Overview of band gap and effective electron mass in crystals of space group I4/mmm

For this table we calculated the band gap and effective electron mass of 11 crystals of space group I4/mmm, using r2SCAN as implemented in VASP 6.6.1. The mean atomic mass column needs no calculation of its own, since the formula fixes it.

```
crystal       band gap (eV)  mean atomic mass (u)  electron mass (mₑ)
Li2PdH4                1.61                  17.8               0.352
Al2Cl5F                1.60                  31.3               0.291
CsRbK2Nb4O12           1.84                  43.0               0.416
SrLi2Ta2O7             2.66                  47.9               0.445
Zr3HfO8                3.92                  48.3               0.890
Sr3Sn2O7               2.98                  51.0               0.344
KAgO                   1.88                  54.3               0.616
Ba3Sn2O7               2.56                  63.5               0.371
In2Pb3O6               1.62                  86.1               0.488
CsAuBr3                0.67                 113.9               0.193
Cs2AgBiI2Br4           1.32                 115.6               0.269
```

The largest effective electron mass in this set belongs to Zr3HfO8 (0.890 mₑ). The smallest belongs to CsAuBr3 (0.193 mₑ). There is a general trend in the table for the effective electron mass to be larger where the band gap is larger. An example that goes the other way: the band gap of Sr3Sn2O7 (2.98 eV) is larger than that of In2Pb3O6 (1.62 eV), and still Sr3Sn2O7 has a smaller effective electron mass, 0.344 mₑ compared with 0.488 mₑ.

Not all of these crystals are necessarily makeable, and calculations like these cannot settle that. Some exist only on paper.